We calculated the density, lattice parameter b, Poisson's ratio and longitudinal speed of sound of 14 crystals of space group I2_12_12_1 with PET-MAD-S 1.6, using UPET 0.3.1, and collected the results in the table below.

```
crystal	density (g/cm³)	b (Å)	Poisson's ratio	longitudinal speed of sound (km/s)
BeGeAsP	4.2	5.307	0.2020	6.020
BeGeTeC	5.5	4.981	0.2590	5.519
AlCuBrN	4.7	4.904	0.3016	5.495
ZnGeAsP	4.8	5.588	0.2454	5.167
MgSiSbAs	3.9	6.216	0.2859	4.745
MgSnAsP	3.9	6.058	0.3094	4.709
ZnSiSbAs	4.9	5.866	0.2449	4.694
ZnSnAsP	5.0	5.767	0.2580	4.670
MgGeSbAs	4.4	6.266	0.2948	4.251
CdSnAsP	5.2	6.078	0.3113	4.172
ZnSnSbAs	5.6	6.074	0.2724	3.959
HgSiSbAs	6.5	6.183	0.2964	3.803
CdPbAsP	6.2	6.155	0.3234	3.599
CdSnBiSb	6.4	6.701	0.3115	3.105
```

With longitudinal speeds of sound of 4.709 km/s and 4.670 km/s, MgSnAsP and ZnSnAsP are almost level, but the density separates them clearly: 3.9 g/cm³ against 5.0 g/cm³. There is a tendency for a higher longitudinal speed of sound to come with a lower density, with some exceptions. One exception is BeGeTeC compared with MgGeSbAs: BeGeTeC has the higher longitudinal speed of sound of the two (5.519 km/s against 4.251 km/s), yet its density is higher (5.5 g/cm³ against 4.4 g/cm³). The mean density is 4.1 g/cm³ for the group of 3 crystals that contain magnesium, against 5.4 g/cm³ outside that group.